### Crystals of space group Pmm2 that contain oxygen: formation energy and band gap

This table contains formation energy and band gap of 14 crystals of space group Pmm2 that contain oxygen. The values come from PBE calculations run in GPAW.

```
crystal,formation energy (eV/atom),band gap (eV)
ZrTi2Pb3O9,-2.35,2.158
Mg3Cd3Sn2O8,-1.47,0.000
TiWO5,-2.41,0.261
BaSrTi2O6,-3.09,1.850
SrZr2PbO6,-2.88,3.336
BaMgTi2O6,-2.90,2.593
CrMoO6,-1.65,0.000
BaCaTi2O6,-3.07,2.078
ZrNb2Pb3O9,-2.14,0.000
KYSO,-2.09,1.646
ZrHf2SnO8,-2.93,2.463
LaCoSeO2,-1.70,0.000
Sr2TiSnO6,-2.64,2.375
Ca2SnPbO6,-1.85,0.471
```

Where the band gap is larger, the formation energy is usually lower. The tendency does not hold for SrZr2PbO6 compared with BaSrTi2O6. With band gap values of 3.336 eV and 1.850 eV, their formation energies are -2.88 eV/atom and -3.09 eV/atom, so the formation energy of SrZr2PbO6 is higher.